Computed band gaps across crystals of space group Fd-3m

The table lists the band gaps of 7 crystals of space group Fd-3m, calculated with LDA in PySCF 2.15.1. The crystal structures had been relaxed beforehand with PBE. Mean atomic masses are given for reference and follow from the formulae.

```
crystal	mean atomic mass (u)	band gap (eV)
SnSe2	92.22	0.22
SnS2	60.94	1.01
SnO2	50.24	1.04
GeO2	34.88	2.46
TiO2	26.62	3.13
CO2	14.67	4.48
SiO2	20.03	5.93
```

- The band gap and the mean atomic mass broadly run in opposite directions: crystals with a larger band gap generally have a lower mean atomic mass.
- For SiO2 and CO2 the order is different: SiO2 has the larger band gap (5.93 eV versus 4.48 eV), while its mean atomic mass (20.03 u) is higher than that of CO2 (14.67 u).
- Values of band gap range from 0.22 eV for SnSe2 to 5.93 eV for SiO2.